Effective hole mass and effective electron mass of crystals that contain selenium

The following table gathers 9 crystals that contain selenium, together with their effective hole mass and effective electron mass as calculated at the rev-vdW-DF2 level in VASP. All calculations start from structures that were relaxed with PBE+D3(BJ) in a previous step. Keep in mind that the mean atomic mass needs no calculation at all: the formula alone determines it.

| crystal | structure | mean atomic mass (u) | hole mass (mₑ) | electron mass (mₑ) |
|---|---|---|---|---|
| ScSbTe2Se | Cm | 100.18 | 0.658 | 0.55 |
| AlGa2In9Se12 | P31m | 89.48 | 0.123 | 0.08 |
| Al2GaIn9Se12 | P31m | 87.70 | 0.157 | 0.09 |
| AlIn3Se4 | P3m1 | 85.92 | 0.186 | 0.10 |
| Sn4Se5S3 | Pm | 80.49 | 0.721 | 0.28 |
| W2Mo2SeS7 | Pm | 71.91 | 0.718 | 0.62 |
| Nb2SeS3Br4 | Cm | 68.06 | 1.803 | 1.27 |
| ZrSeS | P3m1 | 67.42 | 0.314 | 0.51 |
| ZrHfSeS5 | Pm | 63.62 | 0.620 | 0.30 |

Of all the crystals here, Nb2SeS3Br4 has the largest effective electron mass (1.27 mₑ), while AlGa2In9Se12 has the smallest (0.08 mₑ). On the whole, the effective electron mass rises along with the effective hole mass: where the effective hole mass is larger, the effective electron mass is usually larger too. Contrary to this tendency, Sn4Se5S3 has a larger effective hole mass than ScSbTe2Se (0.721 mₑ against 0.658 mₑ), while its effective electron mass is smaller (0.28 mₑ against 0.55 mₑ). For the 3 crystals in the table that contain indium, the effective electron mass averages 0.09 mₑ. The other crystals have a mean effective electron mass of 0.59 mₑ.